**Computed formation energy, maximum atomic spin moment and volume per atom for a set of crystals that contain fluorine**

For 12 crystals that contain fluorine, the formation energy, maximum atomic spin moment and volume per atom were calculated with PBE+U using VASP, and the results are collected in the table below. Note on the mean atomic mass: it follows from the composition and is not an output of the calculations.

```
crystal              formation energy (eV/atom)  mean atomic mass (u)  max. spin moment of an atom (μB)  volume per atom (Å³)
LiCo2OF3 (R3m)                           -2.246                  28.3                              2.73                 11.31
Ni4Pb2O9F2 (C2/m)                        -1.030                  48.9                              1.49                 11.83
NaCoF3 (Pnma)                            -2.633                  27.8                              2.77                 12.20
Li2MnCu3F8 (R-3m)                        -2.240                  29.4                              4.67                 12.32
V2PbF8 (I4/mmm)                          -2.952                  41.9                              1.93                 13.68
Rb4ZnNi3F12 (Im-3m)                      -2.678                  40.6                              1.84                 14.24
Rb2CoNiF6 (P4/mmm)                       -2.640                  40.3                              2.81                 14.38
Na6TiCr2F18 (P321)                       -3.123                  23.4                              2.00                 14.40
ScCoF5 (Cmcm)                            -3.366                  28.4                              2.81                 14.58
KMnAlF6 (Imma)                           -3.432                  26.1                              4.68                 15.04
Cs2InNiF6 (Fm-3m)                        -2.609                  55.3                              1.79                 17.56
Rb3VF6 (I4/mmm)                          -3.141                  42.1                              1.90                 19.96
```

Rb3VF6 tops the table for volume per atom with 19.96 Å³, while LiCo2OF3 comes last with 11.31 Å³. There is a broad tendency for a larger volume per atom to go with a lower formation energy. The tendency does not hold for Cs2InNiF6 and V2PbF8. The volume per atom is 17.56 Å³ for Cs2InNiF6 and 13.68 Å³ for V2PbF8, while the formation energy is -2.609 eV/atom and -2.952 eV/atom respectively, so the formation energy of Cs2InNiF6 is higher. The comparison of Rb3VF6 with KMnAlF6 also runs counter to the trend. With 19.96 Å³, Rb3VF6 has the larger volume per atom (the value for KMnAlF6 is 15.04 Å³), but its formation energy of -3.141 eV/atom is higher than the -3.432 eV/atom obtained for KMnAlF6. The 3 crystals that contain rubidium have a mean volume per atom of 16.19 Å³, compared with 13.66 Å³ for the rest.